Using PBE in VASP 6.6.1, we obtain the gap between filled and empty levels and maximum atomic spin moment of 8 oxygen-doped crystals that contain fluorine. The table below lists the results.

```
crystal  crystal structure                     defect  gap between filled and empty levels (eV)  max. spin moment of an atom (μB)
MnCoF4                Cmm2  O-doped, cell of 24 atoms                                       0.3                              4.54
CrF3                  R-3c  O-doped, cell of 32 atoms                                       0.4                              2.83
Na2BrF              P4/mmm  O-doped, cell of 32 atoms                                       0.0                              0.68
KAuF4               I4/mcm  O-doped, cell of 24 atoms                                       0.5                              0.64
Li6ClF5               P2/m  O-doped, cell of 24 atoms                                       0.0                              0.56
NaBiF4                R-3m  O-doped, cell of 24 atoms                                       0.9                              0.47
AgHF2                 R-3m  O-doped, cell of 32 atoms                                       0.0                              0.23
Sc2H3F3                R32  O-doped, cell of 32 atoms                                       0.7                              0.16
```

The maximum atomic spin moment is largest for O-doped MnCoF4, at 4.54 μB, and smallest for O-doped Sc2H3F3, at 0.16 μB. We find no clear connection between the maximum atomic spin moment and the gap between filled and empty levels of these crystals.